**Computed surface energy and mean nearest-neighbour distance of selected films with (111) faces**

We calculated the surface energy and mean nearest-neighbour distance of 14 films with (111) faces with PBEsol, using VASP. The results are collected in the table.

| crystal | crystal structure | film | surface energy (J/m²) | mean nearest-neighbour distance (Å) |
|---|---|---|---|---|
| Rb2Se(111) | antifluorite | 4.6 Å | 0.15 | 3.45 |
| Li2Te(111) | antifluorite | 14.9 Å | 0.27 | 2.76 |
| Li2Se(111) | antifluorite | 17.2 Å | 0.33 | 2.56 |
| EuF2(111) | fluorite | 10.0 Å | 0.37 | 2.46 |
| Na2O(111) | antifluorite | 19.2 Å | 0.37 | 2.39 |
| Cd3Au(111) | Cu3Au type | 4.9 Å | 0.58 | 2.97 |
| In2Au(111) | antifluorite | 3.8 Å | 0.62 | 2.78 |
| LiGa3(111) | Cu3Au type | 7.0 Å | 0.62 | 2.82 |
| Mg2Ge(111) | antifluorite | 11.0 Å | 0.65 | 2.72 |
| Au(111) | bcc | 8.4 Å | 1.19 | 2.72 |
| TiZn3(111) | Cu3Au type | 8.9 Å | 1.60 | 2.62 |
| Zr(111) | fcc | 10.3 Å | 1.68 | 3.05 |
| CoSi2(111) | fluorite | 9.2 Å | 1.78 | 2.29 |
| W(111) | bcc | 4.6 Å | 3.86 | 2.49 |

In this table, the mean nearest-neighbour distance and the surface energy show no clear relation. With a mean nearest-neighbour distance of 2.46 Å for EuF2(111) and 2.49 Å for W(111), the two are almost equal in mean nearest-neighbour distance. Their surface energy, however, differs clearly: 0.37 J/m² against 3.86 J/m². Of the crystals in the table, W(111) has the highest surface energy (3.86 J/m²) and Rb2Se(111) the lowest (0.15 J/m²).